Below are the defect formation energy and maximum shift of a host atom of 12 point defects in crystals that contain tin. All values come from PET-OMAD-S calculations run in UPET 0.3.1.

```
crystal    crystal structure                                                       defect  defect formation energy (eV)  max. shift of a host atom (Å)
Si2Ge3Sn                P3m1                          Ge-on-Sn antisite, cell of 24 atoms                        -0.286                           0.14
Ge3Sn                 P6_3mc  Sn-on-Ge antisite (next to 1 Ge and 3 Sn), cell of 32 atoms                         0.155                           0.15
Si7Sn                  P-4m2            Sn-on-Si antisite (site 2 of 4), cell of 32 atoms                        -0.122                           0.17
BaCdSnH2                P3m1                          Sn-on-Cd antisite, cell of 40 atoms                         0.387                           0.29
SnO2                P4_2/mnm                             H interstitial, cell of 25 atoms                         0.419                           0.35
Sn4Se3S5                 R3m                                 Se vacancy, cell of 23 atoms                         1.436                           0.51
Si5Sn3                  P3m1                  Sn vacancy (next to 4 Sn), cell of 31 atoms                        -0.279                           0.57
Si5Sn                 P2_1/m                   Si vacancy (site 1 of 5), cell of 23 atoms                         2.052                           0.84
Si3Ge4Sn               P-43m                                 Ge vacancy, cell of 31 atoms                         1.784                           1.38
Si2Ge7Sn5                R3m                             H interstitial, cell of 43 atoms                         0.931                           1.96
SiGe4Sn3                P3m1                   Ge vacancy (site 3 of 4), cell of 31 atoms                         1.668                           2.03
Ge3SnTe4                  Cm                   Te vacancy (site 3 of 4), cell of 31 atoms                         1.560                           3.24
```

Looking at the defect formation energy, the Si vacancy in Si5Sn comes out on top with 2.052 eV, and the Ge-on-Sn antisite in Si2Ge3Sn comes last with -0.286 eV. Broadly speaking, the crystals whose defect formation energy is higher are also the ones whose maximum shift of a host atom is larger. One exception is the Sn-on-Cd antisite in BaCdSnH2 compared with the Sn vacancy in Si5Sn3: the Sn-on-Cd antisite in BaCdSnH2 has the higher defect formation energy of the two (0.387 eV against -0.279 eV), yet its maximum shift of a host atom is smaller (0.29 Å against 0.57 Å).